# Volume per atom, density and formation energy for crystals that contain nitrogen

This page gathers volume per atom, density and formation energy for 13 crystals that contain nitrogen. None of these numbers are measured. They come from rev-vdW-DF2 calculations run in VASP. Unlike the other columns, the mean atomic mass is taken from the formula and not from the calculations.

```
crystal	structure	volume per atom (Å³)	density (g/cm³)	mean atomic mass (u)	formation energy (eV/atom)
ScB5N6	Cm	8.30	3.05	15	-1.2779
ScB3N4	Pm	8.18	3.38	17	-1.0976
B7SbN8	Amm2	10.10	3.18	19	-0.6970
GaB2PN2	P3m1	9.51	4.38	25	-0.6698
ZrPbAsN	P3m1	22.36	7.19	97	-0.5229
GaB7P4N4	Pmm2	12.71	2.66	20	-0.3630
GaIn2B3N6	P-6	13.31	4.32	35	-0.3178
AlP2N3	C2/m	12.24	2.96	22	-0.2567
AlGaSbN	R3m	18.57	5.20	58	-0.1592
AlGaAsN	R3m	16.72	4.61	46	-0.1438
InBN2	C2/m	11.18	5.70	38	-0.0835
ScB3N4	P-6m2	10.83	2.56	17	0.1112
Sb4IN	P3m1	26.24	6.62	105	0.2291
```

The largest volume per atom in the table belongs to Sb4IN (26.24 Å³). The smallest volume per atom belongs to ScB3N4 (Pm) (8.18 Å³). On the whole, a higher mean atomic mass goes with a larger volume per atom in this table. Expect some exceptions. Not every pair follows this. For GaB2PN2 the mean atomic mass is 25 u and the volume per atom is 9.51 Å³. For GaB7P4N4 they are 20 u and 12.71 Å³. So the higher mean atomic mass here comes with the smaller volume per atom.